The table below lists the maximum zone-centre phonon frequency without LO shift and band gap of 9 crystals that contain lithium, calculated with optB88-vdW in VASP 6.6.1.

```
crystal,"max. phonon at Γ, no LO shift (cm⁻¹)",band gap (eV)
LiCl (wurtzite),376,5.9
Li2O (antifluorite),524,5.2
LiI (wurtzite),309,4.4
Li3As (Fm-3m),371,1.3
Li3Sb (Fm-3m),331,0.9
Li3Bi (Fm-3m),312,0.6
LiSnBi (half-Heusler),165,0.0
Li2TiAl (Heusler),457,0.0
LiRh2As (Heusler),415,0.0
```

Comparing the columns for band gap and maximum zone-centre phonon frequency without LO shift reveals no consistent trend. The series Li3As 1.3 eV, Li3Sb 0.9 eV, Li3Bi 0.6 eV replaces one element by successive members further down the same group. The band gap decreases with every step.